## Maximum atomic spin moment and gap between filled and empty levels in a set of point defects in crystals that contain oxygen

Below are the maximum atomic spin moment and gap between filled and empty levels of 7 point defects in crystals that contain oxygen. All values were calculated with vdW-DF-cx in SIESTA. All structures used here had first been relaxed with PBE.

| crystal | crystal structure | defect | max. spin moment of an atom (μB) | gap between filled and empty levels (eV) |
|---|---|---|---|---|
| MgZn2CdO4 | P3m1 | O vacancy (site 3 of 8), cell of 47 atoms | 0.000 | 0.00 |
| MgZnO2 | P3m1 | Zn vacancy (site 3 of 3), cell of 35 atoms | 0.436 | 0.00 |
| Mg4CdO5 | I4/m | Cu-doped, cell of 40 atoms | 0.543 | 0.30 |
| KBrO3 | R3m | Br interstitial, cell of 46 atoms | 0.547 | 0.70 |
| Sc2O3 | C2/m | Sc vacancy (site 1 of 3), cell of 29 atoms | 0.597 | 0.02 |
| VFeO4 | Cmcm | Sn-doped, cell of 36 atoms | 3.950 | 0.05 |
| YMn2O4 | C2/c | 25% Fe | 4.548 | 0.00 |

Cu-doped Mg4CdO5 and the Br interstitial in KBrO3 have nearly the same maximum atomic spin moment (0.543 μB and 0.547 μB) but clearly different gaps between filled and empty levels (0.30 eV and 0.70 eV). Comparing the maximum atomic spin moment with the gap between filled and empty levels across the table reveals no clear pattern.